**Crystals of space group R-3m: elastic constant C33 and formation energy**

For 15 crystals of space group R-3m I calculated elastic constant C33 and formation energy with PET-OMat-S. The runs were done in UPET 0.3.1, and the results are in the table.

| crystal | C33 (GPa) | formation energy (eV/atom) |
|---|---|---|
| Li6LaSc | 29 | 0.212 |
| K4CdP2 | 37 | -0.366 |
| Cd2SbBr | 51 | -0.276 |
| MnNiTe2 | 71 | -0.034 |
| Ac4CdHgGe2 | 71 | -0.466 |
| Ga2PCl | 71 | -0.359 |
| Sc2TeSe | 112 | -1.366 |
| Al2AsP | 156 | -0.268 |
| CoPtSi2Ge2 | 169 | -0.318 |
| NbMn | 291 | 0.287 |
| Cu5Ir | 317 | 0.388 |
| Y2ScGaN4 | 335 | -1.325 |
| CoNi6Pd | 352 | 0.113 |
| V3Mo2N5 | 369 | -0.699 |
| Ta4NbC5 | 493 | -0.618 |

Elastic constant C33 and formation energy show no clear relation in this table. For the 3 entries that contain scandium, the average formation energy comes to -0.826 eV/atom, and for the remainder to -0.218 eV/atom. Formation energy ranges from -1.366 eV/atom for Sc2TeSe to 0.388 eV/atom for Cu5Ir.